Computed values of minimum direct gap, electron affinity and ionisation energy for films that contain selenium

For 8 films that contain selenium, the minimum direct gap, electron affinity and ionisation energy were calculated with r2SCAN, using VASP. The results are given in the table below. Prior to the calculations, each crystal structure had been relaxed with PBEsol.

| crystal | crystal structure | film | minimum direct gap (eV) | electron affinity (eV) | ionisation energy (eV) |
|---|---|---|---|---|---|
| ZnCd4Se2S3(100) | Imm2 | 8.2 Å | 2.1 | 4.035 | 6.171 |
| MgZnSeS(11-20) | R3m | 6.0 Å | 3.0 | 3.116 | 6.146 |
| Zr3Se2O4(100) | – | 8 Å, Se at the surface | 1.2 | 5.022 | 5.984 |
| CdHgSeS(11-20) | R3m | 8.5 Å | 1.4 | 4.501 | 5.851 |
| TeSe5(100) | C2 | 15.8 Å | 0.7 | 5.178 | 5.713 |
| HgGeSe2(100) | Pmn2_1 | 7.8 Å | 0.6 | 5.059 | 5.689 |
| Hg5Se4S(11-20) | R3m | 8.6 Å | 0.8 | 4.695 | 5.532 |
| Sc2TeSeO(11-20) | R3m | 5.5 Å | 1.8 | 3.610 | 5.270 |

Crystals with a larger electron affinity tend to have a smaller minimum direct gap. An exception is found in ZnCd4Se2S3(100) and Sc2TeSeO(11-20): although the electron affinity of ZnCd4Se2S3(100) is larger (4.035 eV against 3.610 eV), its minimum direct gap is larger than that of Sc2TeSeO(11-20) (2.1 eV against 1.8 eV). The largest electron affinity in the table belongs to TeSe5(100), at 5.178 eV, and the smallest to MgZnSeS(11-20), at 3.116 eV.